We calculate the Fermi velocity, volume per atom and density of 9 crystals of two elements with HSE06, using the unnamed code, and collect the results in the table below. Unlike the other columns, the mean atomic mass comes from the chemical formula, not from a calculation.

| crystal | structure | mean Fermi velocity (×10⁵ m/s) | mean atomic mass (u) | volume per atom (Å³) | density (g/cm³) |
|---|---|---|---|---|---|
| NbPt2 | I4/mmm | 5.996 | 161.0 | 16.0 | 16.7 |
| RuW | Cmmm | 6.048 | 142.5 | 14.6 | 16.2 |
| NbAu2 | P6/mmm | 7.538 | 162.3 | 17.1 | 15.8 |
| CdPt | P4/mmm | 12.111 | 153.7 | 17.1 | 15.0 |
| Ta2V | I4/mmm | 4.813 | 137.6 | 16.5 | 13.8 |
| VRh3 | Cu3Au type | 6.510 | 89.9 | 13.2 | 11.3 |
| Nb3Mo | Fm-3m | 6.583 | 93.7 | 17.0 | 9.1 |
| Cu3Ge | I4/mmm | 9.977 | 65.8 | 12.8 | 8.6 |
| ZrO | rock salt | 7.574 | 53.6 | 11.7 | 7.6 |

The mean volume per atom is 16.7 Å³ for the 3 crystals that contain niobium and 14.3 Å³ for the rest. In general, a higher mean atomic mass goes with a larger volume per atom in this table. The tendency breaks for NbPt2 and Nb3Mo. With 161.0 u against 93.7 u, the mean atomic mass of NbPt2 is higher, yet its volume per atom (16.0 Å³) is smaller than that of Nb3Mo (17.0 Å³).